### Crystals that contain niobium: Fermi velocity and maximum zone-centre phonon frequency without LO shift

The table lists Fermi velocity and maximum zone-centre phonon frequency without LO shift for 12 crystals that contain niobium, calculated with r2SCAN in VASP. The mean atomic mass is derived from the composition alone, not from the calculations.

```json
[
  {"crystal": "NbRh3", "structure": "Cu3Au type", "mean Fermi velocity (×10⁵ m/s)": 5.486, "max. phonon at Γ, no LO shift (cm⁻¹)": 219.63, "mean atomic mass (u)": 100.41},
  {"crystal": "NbMo", "structure": "Cmmm", "mean Fermi velocity (×10⁵ m/s)": 7.802, "max. phonon at Γ, no LO shift (cm⁻¹)": 246.07, "mean atomic mass (u)": 94.43},
  {"crystal": "NbW", "structure": "Fd-3m", "mean Fermi velocity (×10⁵ m/s)": 7.241, "max. phonon at Γ, no LO shift (cm⁻¹)": 252.47, "mean atomic mass (u)": 138.37},
  {"crystal": "TaNbW2", "structure": "F-43m", "mean Fermi velocity (×10⁵ m/s)": 6.848, "max. phonon at Γ, no LO shift (cm⁻¹)": 235.55, "mean atomic mass (u)": 160.38},
  {"crystal": "NbGe", "structure": "zinc blende", "mean Fermi velocity (×10⁵ m/s)": 3.287, "max. phonon at Γ, no LO shift (cm⁻¹)": 258.85, "mean atomic mass (u)": 82.77},
  {"crystal": "NbAlCoRu", "structure": "P4mm", "mean Fermi velocity (×10⁵ m/s)": 3.052, "max. phonon at Γ, no LO shift (cm⁻¹)": 385.55, "mean atomic mass (u)": 69.97},
  {"crystal": "NbMo2", "structure": "CdI2 type", "mean Fermi velocity (×10⁵ m/s)": 5.866, "max. phonon at Γ, no LO shift (cm⁻¹)": 237.17, "mean atomic mass (u)": 94.94},
  {"crystal": "Nb3Mo", "structure": "Fm-3m", "mean Fermi velocity (×10⁵ m/s)": 5.921, "max. phonon at Γ, no LO shift (cm⁻¹)": 239.52, "mean atomic mass (u)": 93.67},
  {"crystal": "NbMoN2", "structure": "P-3m1", "mean Fermi velocity (×10⁵ m/s)": 6.044, "max. phonon at Γ, no LO shift (cm⁻¹)": 574.64, "mean atomic mass (u)": 54.22},
  {"crystal": "NbN", "structure": "zinc blende", "mean Fermi velocity (×10⁵ m/s)": 3.879, "max. phonon at Γ, no LO shift (cm⁻¹)": 407.68, "mean atomic mass (u)": 53.46},
  {"crystal": "NbSi", "structure": "Cmmm", "mean Fermi velocity (×10⁵ m/s)": 7.919, "max. phonon at Γ, no LO shift (cm⁻¹)": 410.20, "mean atomic mass (u)": 60.50},
  {"crystal": "NbC", "structure": "P6_3/mmc", "mean Fermi velocity (×10⁵ m/s)": 6.127, "max. phonon at Γ, no LO shift (cm⁻¹)": 671.89, "mean atomic mass (u)": 52.46}
]
```

A higher maximum zone-centre phonon frequency without LO shift tends to go with a lower mean atomic mass in this set. Compare NbW with NbMo2: maximum zone-centre phonon frequency without LO shift 252.47 cm⁻¹ and 237.17 cm⁻¹, mean atomic mass 138.37 u and 94.94 u. Here the higher maximum zone-centre phonon frequency without LO shift comes with the higher mean atomic mass. Similar maximum zone-centre phonon frequency without LO shift does not mean similar mean atomic mass: TaNbW2 and NbMo2 have 235.55 cm⁻¹ and 237.17 cm⁻¹, yet 160.38 u and 94.94 u. The maximum zone-centre phonon frequency without LO shift is highest for NbC at 671.89 cm⁻¹ and lowest for NbRh3 at 219.63 cm⁻¹.